## Calculated Young's modulus, volume per atom and elastic constant C13 of crystals of space group R-3m

The table lists the Young's modulus, volume per atom and elastic constant C13 of 8 crystals of space group R-3m, calculated with PET-MAD-S 1.6 in UPET 0.3.1.

```
crystal,Young's modulus (GPa),volume per atom (Å³),C13 (GPa)
Rb4ZnP2,18,38.288,9
Hf3PtS8,68,22.298,21
LiYS2,79,20.416,22
LiAgCl2,39,19.297,32
RbLuF4,72,16.314,34
Sc3InN4,334,11.581,88
GaIn4N5,234,11.951,98
Hf2Mo3C5,374,11.065,175
```

The highest Young's modulus is found for Hf2Mo3C5, the lowest Young's modulus for Rb4ZnP2. A higher Young's modulus is mostly accompanied by a smaller volume per atom. For Hf3PtS8 and LiAgCl2 the trend does not hold: Hf3PtS8 has the higher Young's modulus (68 GPa, 39 GPa for LiAgCl2), and its volume per atom of 22.298 Å³ is larger than the 19.297 Å³ of LiAgCl2.